**Crystals of space group P4mm: computed volume per atom and minimum direct gap**

The table lists the volume per atom and minimum direct gap of 7 crystals of space group P4mm, which we calculate with rev-vdW-DF2 in CP2K 2026.2. We compute the mean atomic mass from the formula rather than from the simulations.

```
crystal    volume per atom (Å³)  mean atomic mass (u)  minimum direct gap (eV)
BaTiO3                   13.235                    47                      2.2
PbTiO3                   13.214                    61                      2.4
CaTiO3                   11.814                    27                      2.8
CdSn3O4                  18.939                    67                      1.4
ZrTiPb2O6                13.924                    65                      2.8
CdSnO2                   18.407                    66                      1.4
SrTiO3                   12.127                    37                      2.2
```

- The largest value of the volume per atom belongs to CdSn3O4 (18.939 Å³) and the smallest to CaTiO3 (11.814 Å³).
- Sorting by volume per atom, we find that the mean atomic mass mostly rises along with it.
- A case that does not fit is the comparison of BaTiO3 (volume per atom 13.235 Å³, mean atomic mass 47 u) with PbTiO3 (volume per atom 13.214 Å³, mean atomic mass 61 u), where the larger volume per atom is accompanied by a lower mean atomic mass.
- The volume per atom rises steadily through the series CaTiO3 11.814 Å³, SrTiO3 12.127 Å³, BaTiO3 13.235 Å³, in which one element descends its group.